### Band gap and effective hole mass in crystals that contain tungsten, computed values

Calculated values only: band gap and effective hole mass of 6 crystals that contain tungsten, obtained with VASP 6.6.1 at the r2SCAN+rVV10 level. Relaxation of the structures was done separately, with PBEsol, before the runs listed here. The mean atomic mass is not a calculated result. It follows directly from the formula.

```
crystal  structure  mean atomic mass (u)  band gap (eV)  hole mass (mₑ)
MnWO4         P2/c                  50.5            1.2             1.0
SrWSe4      I4_1/a                  97.9            0.8             1.0
SrWS4       I4_1/a                  66.6            1.3             1.3
WMoO6         P2_1                  47.0            1.6             1.7
WO3         P2_1/c                  58.0            1.7             2.2
SrWO4       I4_1/a                  55.9            4.7             2.5
```

Series with one element replaced by the next heavier one in its group: SrWO4 2.5 mₑ, SrWS4 1.3 mₑ, SrWSe4 1.0 mₑ. The effective hole mass decreases at each step. A larger effective hole mass tends to come with a larger band gap in this set.